The table below lists the calculated formation energy, mean nearest-neighbour distance and density of 13 crystals of space group R32. All values were obtained with HSE06 in the unnamed plane-wave code.

```
crystal    formation energy (eV/atom)  mean nearest-neighbour distance (Å)  density (g/cm³)
Al2Ru3Mo3                       -0.25                                2.479             9.40
Al5Mo                           -0.27                                2.706             4.21
TaMo2N3                         -0.60                                2.175            11.32
LaLuGa2O6                       -2.74                                2.029             8.08
VW2N3                           -0.53                                2.121            13.44
TaV2N3                          -1.29                                2.087             9.80
Pd3Se2                          -0.40                                2.529             8.44
InAu5                           -0.10                                2.920            16.80
Al5W                            -0.17                                2.710             5.80
InPd5                           -0.44                                2.788            11.43
TiAl5                           -0.22                                2.753             3.14
InAg5                           -0.06                                2.954             9.88
VMo2N3                          -0.63                                2.108             8.43
```

Among these crystals, InAg5 has the largest mean nearest-neighbour distance (2.954 Å), while LaLuGa2O6 has the smallest (2.029 Å). When the crystals are compared pairwise, the one with the higher formation energy mostly has the larger mean nearest-neighbour distance too. An exception is found in Al2Ru3Mo3 and InPd5. The formation energy is -0.25 eV/atom for Al2Ru3Mo3 and -0.44 eV/atom for InPd5, so Al2Ru3Mo3 has the higher formation energy, while its mean nearest-neighbour distance, 2.479 Å, is smaller than that of InPd5, 2.788 Å.